The table lists density of states near the Fermi level and maximum atomic spin moment for 13 point defects in crystals that contain oxygen. All values were calculated with PBE in SIESTA. The calculations start from structures that had already been relaxed with PBEsol.

| crystal | crystal structure | defect | DOS within 0.4 eV of the Fermi level (states/eV per atom) | max. spin moment of an atom (μB) |
|---|---|---|---|---|
| LiMg6MnO8 | P4/mmm | H-doped, cell of 32 atoms | 0.07 | 4.0 |
| Fe3Co3O8 | R-3m | Ni-doped, cell of 28 atoms | 0.64 | 3.6 |
| MnInO3 | P6_3/mmc | Mn vacancy, cell of 29 atoms | 0.11 | 3.4 |
| Ba2MnFeO6 | P4/mmm | 8.33% F | 0.28 | 3.1 |
| LaFeO3 | R-3c | 25% Cd | 0.45 | 2.9 |
| MnO2 | rutile | V-doped, cell of 24 atoms | 0.21 | 2.5 |
| TiVO4 | Cmmm | Cr-doped, cell of 24 atoms | 0.33 | 2.4 |
| VBO3 | R-3c | Ti-doped, cell of 40 atoms | 0.41 | 2.0 |
| Al2NiO4 | spinel | Ni vacancy, cell of 27 atoms | 0.28 | 1.8 |
| BaCoO3 | P6_3/mmc | Ba vacancy, cell of 29 atoms | 0.41 | 1.0 |
| LiTi2O4 | Imm2 | Mo-doped, cell of 35 atoms | 0.21 | 0.9 |
| VO2 | P4_2/mnm | V vacancy, cell of 23 atoms | 0.30 | 0.8 |
| CdNi2O4 | I4_1/a | Li-doped, cell of 28 atoms | 0.37 | 0.7 |

The largest maximum atomic spin moment in the table is that of H-doped LiMg6MnO8, 4.0 μB. The smallest is that of Li-doped CdNi2O4, 0.7 μB. Knowing the density of states near the Fermi level of a crystal in this table says little about its maximum atomic spin moment. The mean maximum atomic spin moment is 3.2 μB for the 4 crystals that contain manganese and 1.8 μB for all others.